Below are 6 crystals of space group P4/mmm that contain palladium. Their mean nearest-neighbour distance and density were calculated using MS2 as implemented in VASP 6.6.1. Note on the columns: the mean atomic mass is taken from the formula, not calculated.

\begin{tabular}{lrrr}
\hline
crystal & mean nearest-neighbour distance (Å) & density (g/cm³) & mean atomic mass (u) \\
\hline
MnPd & 2.690 & 9.299 & 80.68 \\
FePd & 2.658 & 10.083 & 81.13 \\
Ti3Pd5 & 2.653 & 9.248 & 84.46 \\
ZnPd & 2.623 & 10.385 & 85.90 \\
Hf3Pd5 & 2.758 & 13.201 & 133.45 \\
PdPt & 2.743 & 17.060 & 150.75 \\
\hline
\end{tabular}

On the whole, the mean atomic mass is higher where the density is higher. The tendency does not hold for MnPd against Ti3Pd5: the density is higher for MnPd (9.299 g/cm³ against 9.248 g/cm³), whereas its mean atomic mass is lower (80.68 u against 84.46 u). Density is the mean atomic mass divided by the volume per atom. With mass in u and volume in Å³, multiplying by 1.6605 gives g/cm³. The highest density belongs to PdPt (17.060 g/cm³), the lowest density to Ti3Pd5 (9.248 g/cm³).